Below are 9 crystals that contain indium. For each one, the table gives volume per atom, elastic constant C13 and elastic constant C11. The values come from PBEsol calculations in VASP 6.6.1.

```
crystal      structure  volume per atom (Å³)  C13 (GPa)  C11 (GPa)
In2BrCl           R-3m                 32.43       20.6         31
LiIn3Sb2Te2      P-4m2                 33.46       24.8         63
Al3GaInSb5         R3m                 30.20       27.8         91
GaInP2            P3m1                 22.68       37.0        127
In2BAs2P         I-4m2                 21.87       56.8        114
In3SbN2          I-4m2                 20.72       77.8         95
Y2Sc5InN8       P4/mmm                 12.21      110.5        368
Ga2InN3          I-4m2                 12.64      135.4        304
Ga3InN4         P4/mmm                 10.34      147.3        405
```

The largest volume per atom in the table belongs to LiIn3Sb2Te2. The smallest belongs to Ga3InN4. Sort the crystals by volume per atom. The elastic constant C13 then mostly falls along the list. So a larger volume per atom tends to go with a lower elastic constant C13. Compare LiIn3Sb2Te2 with In2BrCl. LiIn3Sb2Te2 has the larger volume per atom: 33.46 Å³ against 32.43 Å³. Its elastic constant C13 is higher, though: 24.8 GPa against 20.6 GPa. The mean volume per atom is 13.98 Å³ for the 4 crystals that contain nitrogen, and 28.13 Å³ for the others.